Point defects in crystals that contain cadmium: defect formation energy and gap between filled and empty levels

Below are the defect formation energy and gap between filled and empty levels of 12 point defects in crystals that contain cadmium. All values come from PBE calculations run in SIESTA.

```
crystal      crystal structure                                                                         defect  defect formation energy (eV)  gap between filled and empty levels (eV)
CdS                   wurtzite     S interstitial, −1.6% biaxial strain in the (0001) plane, cell of 37 atoms                           3.0                                     0.736
MgCdSeS                    R3m                                               H interstitial, cell of 29 atoms                           1.9                                     0.000
Cd4Te2SeS                 P3m1                                     Te vacancy (site 1 of 2), cell of 31 atoms                           2.5                                     0.581
CdPbTeSe                   R3m  Te-on-Se antisite, −0.5% biaxial strain in the (0001) plane, cell of 28 atoms                           0.5                                     0.103
ZnCd4Te3S2                 R3m                            Cd vacancy (next to 1 S and 3 Te), cell of 29 atoms                           2.1                                     0.000
Zn2CdSeS2                 P3m1                                               O interstitial, cell of 25 atoms                          −0.2                                     0.840
Mg3Zn2CdO6                P3m1                              Mg-on-Zn antisite (site 1 of 2), cell of 36 atoms                          −2.3                                     0.928
ZrCdSb2                   P3m1                                                   Zr vacancy, cell of 35 atoms                           1.7                                     0.000
Zn2Cd3HgSe6               P3m1                                     Se vacancy (site 3 of 6), cell of 35 atoms                           2.9                                     0.044
ZnCdO2                      Cm                                      O vacancy (site 4 of 6), cell of 35 atoms                           3.1                                     1.003
ZrHfCd2O6                   R3                              Zr-on-Cd antisite (site 2 of 2), cell of 30 atoms                          −3.2                                     0.019
CdPb5TeS5                   Cm                                     Pb vacancy (site 5 of 5), cell of 23 atoms                           2.0                                     0.653
```

For this set of crystals, knowing the defect formation energy tells us little about the gap between filled and empty levels. For the defects, we take the neutral charge state and measure energies against the pure elements as the source and sink of atoms.